Change in volume per atom and distance to the site's neighbours calculated for point defects in crystals that contain oxygen

Calculated values of the change in volume per atom and distance to the site's neighbours for 13 point defects in crystals that contain oxygen are summarized below. The calculations used MACE-MPA-0 as implemented in MACE 0.3.16.

| crystal | crystal structure | defect | change in volume (%) | mean distance to neighbours (Å) |
|---|---|---|---|---|
| SiCO4 | C222_1 | 12.5% N | -0.9 | 1.349 |
| BaSrTi2O6 | P4mm | V-doped, cell of 30 atoms | -0.3 | 1.975 |
| ScAlO3 | R3 | Mn-doped, cell of 40 atoms | -0.5 | 1.994 |
| Zr3HfO8 | Pmm2 | Sb-doped, cell of 24 atoms | 0.3 | 2.001 |
| LiTaO3 | R3c | Ti-doped, cell of 40 atoms | -0.7 | 2.011 |
| Cr2CoO4 | spinel | Mn-doped, cell of 28 atoms | 1.8 | 2.044 |
| HfSnO4 | Cmmm | Sb-doped, +3% biaxial strain in the (001) plane, cell of 24 atoms | 0.0 | 2.064 |
| MgZn2O3 | Imm2 | Mn-doped, cell of 30 atoms | 1.1 | 2.082 |
| AlGaIn2O6 | P-6m2 | 4.17% P | 3.4 | 2.135 |
| ZnSnO3 | R3c | Ag-doped, cell of 40 atoms | 1.4 | 2.216 |
| BaZr2PbO6 | Pmm2 | 8.33% F | 1.1 | 2.287 |
| Sc2SO2 | P6_3/mmc | Sn-doped, cell of 30 atoms | 2.0 | 2.312 |
| Al2In2S5O | C2 | 25% Sn | 2.3 | 2.664 |

Of all entries, Al2In2S5O with 25% Sn shows the largest distance to the site's neighbours and SiCO4 with 12.5% N the smallest, at 2.664 Å and 1.349 Å respectively. A larger distance to the site's neighbours is mostly accompanied by a larger change in volume per atom in this set, though not in every case.

Compared with Mn-doped Cr2CoO4, BaZr2PbO6 with 8.33% F has a larger distance to the site's neighbours (2.287 Å versus 2.044 Å) but a change in volume per atom that is smaller (1.1 % versus 1.8 %), contrary to the general tendency. Although the distance to the site's neighbours of Mn-doped Cr2CoO4 (2.044 Å) is close to that of Sb-doped HfSnO4 (2.064 Å), their changes in volume per atom differ clearly, at 1.8 % and 0.0 %.